**A table of crystals that contain iridium with their formation energy, density and mean nearest-neighbour distance**

For 18 crystals that contain iridium, the table gives the formation energy, density and mean nearest-neighbour distance. These are calculated values, obtained with r2SCAN in the unnamed plane-wave code. Note the difference in origin: the mean atomic mass follows from the formula, while the other values were calculated.

| crystal | structure | formation energy (eV/atom) | density (g/cm³) | mean nearest-neighbour distance (Å) | mean atomic mass (u) |
|---|---|---|---|---|---|
| K2IrMoO6 | P4/mmm | −1.703 | 6.42 | 2.0893 | 46 |
| CoNiIrRuSi8 | P2/m | −0.407 | 6.37 | 2.3294 | 53 |
| Al6Cu3Ir | P3m1 | −0.448 | 6.06 | 2.4633 | 54 |
| IrRuO4 | P-42_1m | −1.079 | 9.42 | 1.9470 | 60 |
| Ti7Ir | Pm-3 | −0.193 | 6.70 | 2.5778 | 66 |
| Ni3IrSi2Ge2 | I4mm | −0.299 | 9.25 | 2.3955 | 71 |
| TiNi6Ir2Si3 | Pm | −0.532 | 10.20 | 2.3459 | 72 |
| SrIr2PbO6 | Pmn2_1 | −1.352 | 10.42 | 2.1036 | 78 |
| ZrHf4Ti2IrSi8 | Pm | −0.738 | 8.54 | 2.5299 | 82 |
| TiCu4Ir | F-43m | −0.191 | 11.00 | 2.4971 | 82 |
| PdIrO2 | R-3m | −0.503 | 10.90 | 2.0215 | 83 |
| CoIrGe2 | P2_1 | −0.079 | 11.92 | 2.3371 | 99 |
| NiIr3Si2Ge2 | Fmm2 | −0.298 | 12.61 | 2.4653 | 105 |
| PdIr3Si2Ge2 | Pm | −0.550 | 12.20 | 2.4283 | 111 |
| PtIrSi2 | Pmn2_1 | −0.772 | 12.61 | 2.3987 | 111 |
| Ta2Pt3Ir3B2 | P4mm | −0.299 | 17.29 | 2.2106 | 155 |
| Nb2PtIrW4 | Pm | −0.140 | 16.87 | 2.5782 | 164 |
| Ir4W | I4/m | −0.186 | 21.86 | 2.7020 | 191 |

The density is highest for Ir4W, at 21.86 g/cm³, and lowest for Al6Cu3Ir, at 6.06 g/cm³. If we compare two crystals, the one with the higher density will in most cases also have the higher mean atomic mass. TiNi6Ir2Si3 and ZrHf4Ti2IrSi8 go against this. Although TiNi6Ir2Si3 has the higher density of the two (10.20 g/cm³ and 8.54 g/cm³), its mean atomic mass of 72 u is lower than the 82 u of ZrHf4Ti2IrSi8. One might expect ZrHf4Ti2IrSi8 to be denser than TiNi6Ir2Si3, since its atoms are heavier. Each atom, however, occupies more room (16.0 Å³ compared with 11.8 Å³), and this is why ZrHf4Ti2IrSi8 ends up less dense. The 3 crystals that contain platinum have a mean density of 15.59 g/cm³, the others one of 10.26 g/cm³.